**Calculated effective electron mass and mean nearest-neighbour distance for crystals that contain calcium**

The following table gathers the effective electron mass and mean nearest-neighbour distance of 7 crystals that contain calcium. All values come from calculations with PBE+U, carried out in SIESTA.

| crystal | structure | electron mass (mₑ) | mean nearest-neighbour distance (Å) |
|---|---|---|---|
| Ca2ZrTiO6 | C2/m | 0.86 | 2.074 |
| SrCaTi2O6 | Pmm2 | 0.67 | 2.104 |
| CaZrO3 | Imma | 0.69 | 2.154 |
| SrCaHf2O6 | Imm2 | 0.66 | 2.157 |
| SrCaSn2O6 | Imm2 | 0.36 | 2.170 |
| SrCaHf2O6 | P4/mmm | 0.49 | 2.227 |
| SrCaZr2O6 | P4/mmm | 0.50 | 2.241 |

The table suggests that the effective electron mass generally runs against the mean nearest-neighbour distance: crystals whose mean nearest-neighbour distance is larger mostly have an effective electron mass that is smaller. The tendency does not hold for SrCaZr2O6 and SrCaSn2O6. With a larger mean nearest-neighbour distance (2.241 Å against 2.170 Å), SrCaZr2O6 still has a larger effective electron mass (0.50 mₑ against 0.36 mₑ). Whether all of these crystals can be made is not something calculations of this kind reveal, and some exist only on paper.